## Table of crystals of space group P3m1 with effective hole mass, effective electron mass and mean nearest-neighbour distance

This table covers 7 crystals of space group P3m1. It shows the effective hole mass, effective electron mass and mean nearest-neighbour distance of each. The values were computed with PBE, using GPAW.

| crystal | hole mass (mₑ) | electron mass (mₑ) | mean nearest-neighbour distance (Å) |
|---|---|---|---|
| CaMg2BiP | 0.203 | 0.124 | 2.779 |
| MnCdTe2 | 0.186 | 1.140 | 2.768 |
| YAgSe2 | 0.503 | 0.162 | 2.710 |
| Zn4Te3Se | 0.210 | 0.091 | 2.597 |
| AlGa5P6 | 0.259 | 0.167 | 2.395 |
| Zn4SiGeO8 | 1.396 | 0.279 | 1.839 |
| B2PN | 0.325 | 0.420 | 1.700 |

The mean nearest-neighbour distance mostly falls as the effective hole mass grows. A few crystals may break this pattern. YAgSe2 and AlGa5P6 go against this tendency. YAgSe2 has the larger effective hole mass, 0.503 mₑ against 0.259 mₑ. Yet its mean nearest-neighbour distance is larger, 2.710 Å against 2.395 Å.